The change in volume per atom and distance to the site's neighbours of point defects in crystals that contain phosphorus

The 9 point defects in crystals that contain phosphorus in the table below were calculated with PBE in VASP, and for each we give the change in volume per atom and distance to the site's neighbours.

```
crystal    crystal structure                      defect  change in volume (%)  mean distance to neighbours (Å)
Al2PN                   P3m1  Hg-doped, cell of 36 atoms                 1.819                             2.48
In2AsP                   R3m  Zn-doped, cell of 28 atoms                −2.370                             2.46
ZrCoP2                P4/nmm                      25% Hf                −0.488                             2.81
Mg2PBr                   R3m  Ge-doped, cell of 28 atoms                 1.646                             2.61
CoP3                    Im-3  Cu-doped, cell of 32 atoms                 1.596                             2.34
Ga3SbP2                 P3m1                    5.56% Cd                 0.568                             2.58
AlGa2SbP2               P3m1   S-doped, cell of 24 atoms                 1.352                             2.55
Al2InP3                 P3m1  Pb-doped, cell of 24 atoms                 3.633                             2.72
GaP              zinc blende  Zn-doped, cell of 32 atoms                −0.228                             2.37
```

The change in volume per atom and the distance to the site's neighbours vary largely independently of each other across the table. Of all the entries, ZrCoP2 with 25% Hf reaches the largest distance to the site's neighbours (2.81 Å), while Cu-doped CoP3 has the smallest distance to the site's neighbours (2.34 Å).